**Mean nearest-neighbour distance and ionisation energy of sheets that contain tellurium**

This table lists the mean nearest-neighbour distance and ionisation energy of 9 sheets that contain tellurium. All values were calculated with PBEsol in VASP.

\begin{tabular}{lrr}
\hline
crystal & mean nearest-neighbour distance (Å) & ionisation energy (eV) \\
\hline
WMo2Te6 & 2.707 & 4.9 \\
Bi6TeSe3S5 & 2.829 & 6.0 \\
CdMoTeO6 & 1.870 & 8.0 \\
BaSb2Te4 & 3.111 & 5.4 \\
Pt3Te4S2 & 2.510 & 4.7 \\
GaIn5Te4Se2 & 2.680 & 5.5 \\
Sn4TeSe4S3 & 2.655 & 5.9 \\
KSbTeSe & 2.786 & 5.1 \\
GeBiSbTe4 & 2.971 & 5.0 \\
\hline
\end{tabular}

Within this set, there is no clear link between ionisation energy and mean nearest-neighbour distance.